Calculated maximum atomic spin moment and work function of films that contain cobalt

For 14 films that contain cobalt, the table reports the maximum atomic spin moment and work function as calculated with PBE in VASP.

| crystal | crystal structure | film | max. spin moment of an atom (μB) | work function (eV) |
|---|---|---|---|---|
| Co2Rh3Re5(110) | – | 10 Å, Co at the surface | 0.886 | 4.652 |
| CoRu(001) | P2/m | 6.4 Å | 1.306 | 4.974 |
| Co2Si(100) | Pnma | 9.8 Å | 1.468 | 4.412 |
| Co2Cu(0001) | – | 12 Å, Cu at the surface | 1.651 | 4.872 |
| Co5Ir2(0001) | – | 14 Å, Ir at the surface | 1.729 | 5.414 |
| CoAu(110) | P4/mmm | 7.8 Å | 1.924 | 4.865 |
| Co2Ag(0001) | – | 7 Å, Co at the surface | 1.933 | 4.804 |
| CoPt(101) | P4/mmm | 10.9 Å | 1.961 | 5.160 |
| CdCoCu4O6(100) | – | 8 Å, Cd at the surface | 2.457 | 4.649 |
| Fe2Co3Ru(100) | – | 8 Å, Ru at the surface | 2.656 | 4.338 |
| FeCoNi(001) | P2/m | 18.2 Å | 2.867 | 4.989 |
| FeCoNi2(110) | Pmm2 | 4.1 Å | 2.888 | 4.908 |
| Fe2CoNi(100) | I4/mmm | 7.3 Å | 2.944 | 4.625 |
| Fe3CoNiPt(010) | Amm2 | 7.4 Å | 3.011 | 4.649 |

Knowing the work function of a crystal here says little about its maximum atomic spin moment. Among the crystals that contain iron, 5 in number, the maximum atomic spin moment averages 2.873 μB. Among the rest it averages 1.702 μB.